Below are maximum zone-centre phonon frequency without LO shift, density, volume per atom and elastic constant C11 for 12 crystals of space group P4/mmm. All values come from SevenNet-l3i5 calculations run in SevenNet.

```
crystal     max. phonon at Γ, no LO shift (cm⁻¹)  density (g/cm³)  volume per atom (Å³)  C11 (GPa)
Mg2ZnCdSe4                                 183.8             5.25                  21.4     104.39
Zr4CuHg                                    169.8             8.20                  21.2     110.86
NaInO                                      294.0             5.16                  16.5      86.62
TiAl6W                                     350.7             5.33                  15.3     169.08
TiAl5CoW                                   383.4             6.03                  14.6     170.77
Ba2SrHf3O9                                 748.0             7.88                  14.6     317.14
CuAgF2                                     260.4             6.11                  14.2      61.02
NiPtRu2                                    200.5            13.81                  13.7     287.98
LiNb4O5F                                   601.2             5.43                  13.3     400.65
TaCo2Ir                                    210.9            15.38                  13.3     342.19
TiMnPb2O6                                  646.9             8.30                  12.3     235.49
FeCo2Ni                                    347.6             9.34                  10.3     668.00
```

FeCo2Ni and CuAgF2 mark the two ends of the range in elastic constant C11, with 668.00 GPa and 61.02 GPa. In general, the elastic constant C11 decreases as the volume per atom increases, though not in every case. Compare Zr4CuHg and CuAgF2. With 21.2 Å³, the volume per atom of Zr4CuHg is larger than the 14.2 Å³ of CuAgF2, yet its elastic constant C11, 110.86 GPa, is higher than 61.02 GPa. The 3 crystals that contain cobalt have a mean elastic constant C11 of 393.65 GPa, the others one of 197.03 GPa.